**Calculated maximum gap near the Fermi level and defect formation energy for hafnium vacancies**

The maximum gap near the Fermi level and defect formation energy given below were computed for 10 hafnium vacancies at the PBEsol level, with VASP used for all runs.

| crystal | crystal structure | defect | max. gap near the Fermi level (eV) | defect formation energy (eV) |
|---|---|---|---|---|
| HfCdO3 | R3c | Hf vacancy, cell of 69 atoms | 2.4 | 17.114 |
| MgHfO3 | R3c | Hf vacancy, cell of 39 atoms | 4.5 | 17.046 |
| ZrHf3O8 | P-4m2 | Hf vacancy (site 2 of 2), cell of 47 atoms | 3.6 | 16.769 |
| HfTiO4 | P2_1 | Hf vacancy, cell of 23 atoms | 2.1 | 15.123 |
| Mg2Hf3O8 | P6_3mc | Hf vacancy, cell of 25 atoms | 3.8 | 14.208 |
| Cs2HfCl6 | Fm-3m | Hf vacancy, cell of 35 atoms | 2.4 | 13.035 |
| Hf2Si3C5 | P3m1 | Hf vacancy (site 1 of 2), cell of 29 atoms | 0.8 | 7.805 |
| Hf2SnS6 | – | Hf vacancy, sheet, cell of 26 atoms | 1.2 | 6.950 |
| HfSiC2 | Cm | Hf vacancy (site 1 of 4), cell of 31 atoms | 0.4 | 5.011 |
| HfTeS | – | Hf vacancy, sheet, cell of 35 atoms | 0.2 | 4.635 |

The lowest defect formation energy is obtained for the Hf vacancy in HfTeS (4.635 eV) and the highest defect formation energy for the Hf vacancy in HfCdO3 (17.114 eV). On the whole, maximum gap near the Fermi level increases along with defect formation energy: where the defect formation energy is higher, the maximum gap near the Fermi level is usually larger too. A counterexample is given by the Hf vacancy in HfCdO3 and the Hf vacancy in Mg2Hf3O8. Although the Hf vacancy in HfCdO3 has the higher defect formation energy (17.114 eV against 14.208 eV), a smaller maximum gap near the Fermi level is obtained for it (2.4 eV against 3.8 eV). The 5 crystals that contain oxygen have a mean defect formation energy of 16.052 eV. For the remaining crystals it is 7.487 eV. Similar defect formation energy does not mean similar maximum gap near the Fermi level here: the Hf vacancy in HfCdO3 and the Hf vacancy in MgHfO3 are at 17.114 eV and 17.046 eV in defect formation energy, but at 2.4 eV and 4.5 eV in maximum gap near the Fermi level.

All defects are taken as neutral, with energies given relative to the pure elements as the source and sink of atoms.